# Values of lattice parameter b, effective hole mass and density for crystals of space group Cmm2 that contain tellurium

The table lists the lattice parameter b, effective hole mass and density of 7 crystals of space group Cmm2 that contain tellurium, calculated with PBEsol in VASP.

\begin{tabular}{lrrr}
\hline
crystal & b (Å) & hole mass (mₑ) & density (g/cm³) \\
\hline
Ba2TeS5 & 10.0105 & 0.73 & 4.73 \\
Mg3Zn3Cd2Te8 & 8.9030 & 0.26 & 5.00 \\
TaAg3Te2Se2 & 9.0377 & 0.46 & 6.39 \\
ZnCd3Te2Se2 & 8.7849 & 0.14 & 5.74 \\
ZnCd3Te2S2 & 8.6334 & 0.18 & 5.42 \\
Li3TaTe2Se2 & 9.3446 & 1.10 & 3.98 \\
TaAu3Te2Se2 & 8.8372 & 0.30 & 8.68 \\
\hline
\end{tabular}

In the table, the largest lattice parameter b belongs to Ba2TeS5 (10.0105 Å) and the smallest lattice parameter b to ZnCd3Te2S2 (8.6334 Å). The lattice parameter b and the effective hole mass tend to increase together across the table. The tendency does not hold for Ba2TeS5 and Li3TaTe2Se2: the lattice parameter b of Ba2TeS5 is larger (10.0105 Å against 9.3446 Å), but its effective hole mass, 0.73 mₑ, is smaller than that of Li3TaTe2Se2, 1.10 mₑ. The mean lattice parameter b is 8.7738 Å for the 3 crystals that contain cadmium and 9.3075 Å for all others.

Whether every one of these crystals can be made is not settled by such calculations. Some exist only on paper.